In the table below, 9 oxygen interstitials are listed together with their defect formation energy and maximum shift of a host atom, which were calculated with PET-MAD-S 1.6 using UPET.

```
crystal  crystal structure                            defect  defect formation energy (eV)  max. shift of a host atom (Å)
AgO                 I4_1/a  O interstitial, cell of 33 atoms                           1.6                           0.47
Ag3O4               P2_1/c  O interstitial, cell of 29 atoms                           1.4                           0.88
MoO3                  Pnna  O interstitial, cell of 33 atoms                           4.4                           0.70
Ti2O             CdI2 type  O interstitial, cell of 28 atoms                           1.1                           0.09
TiO2                  Pbcn  O interstitial, cell of 25 atoms                           7.2                           0.81
RuO2                rutile  O interstitial, cell of 25 atoms                           5.1                           0.62
HfO2                P2_1/c  O interstitial, cell of 25 atoms                           7.5                           0.68
CuO               P4_2/mmc  O interstitial, cell of 33 atoms                           3.1                           0.69
MgO              rock salt  O interstitial, cell of 55 atoms                           8.7                           0.69
```

In this set, the defect formation energy is highest for the O interstitial in MgO and lowest for the O interstitial in Ti2O, with values of 8.7 eV and 1.1 eV. In this set of crystals, the maximum shift of a host atom shows no clear dependence on the defect formation energy.